**Results for cadmium interstitials: maximum shift of a host atom and maximum gap near the Fermi level**

For 7 cadmium interstitials we calculated maximum shift of a host atom and maximum gap near the Fermi level with r2SCAN, using VASP 6.6.1, and collected the results in the table.

```
crystal	crystal structure	defect	max. shift of a host atom (Å)	max. gap near the Fermi level (eV)
Mg4ZnCdO6	Cm	Cd interstitial, cell of 37 atoms	2.1	1.29
CdS	rock salt	Cd interstitial, cell of 33 atoms	0.5	0.74
ZnCd3Te4	P-43m	Cd interstitial, cell of 33 atoms	0.2	0.67
Cd2AsP3	C2	Cd interstitial, cell of 25 atoms	0.2	0.39
Mg5ZnCdSe7	Imm2	Cd interstitial, cell of 29 atoms	3.0	0.36
Cd3HgSeS3	P3m1	Cd interstitial, cell of 33 atoms	2.7	0.29
CdAs2	I4_122	Cd interstitial, cell of 25 atoms	0.3	0.25
```

No crystal here exceeds the maximum gap near the Fermi level of the Cd interstitial in Mg4ZnCdO6, which is 1.29 eV, and none falls below that of the Cd interstitial in CdAs2, which is 0.25 eV. Sorting the crystals by maximum gap near the Fermi level leaves the maximum shifts of a host atom without a clear trend. Of the crystals in the table, 3 contain zinc. Their mean maximum gap near the Fermi level is 0.77 eV, and that of the others is 0.42 eV.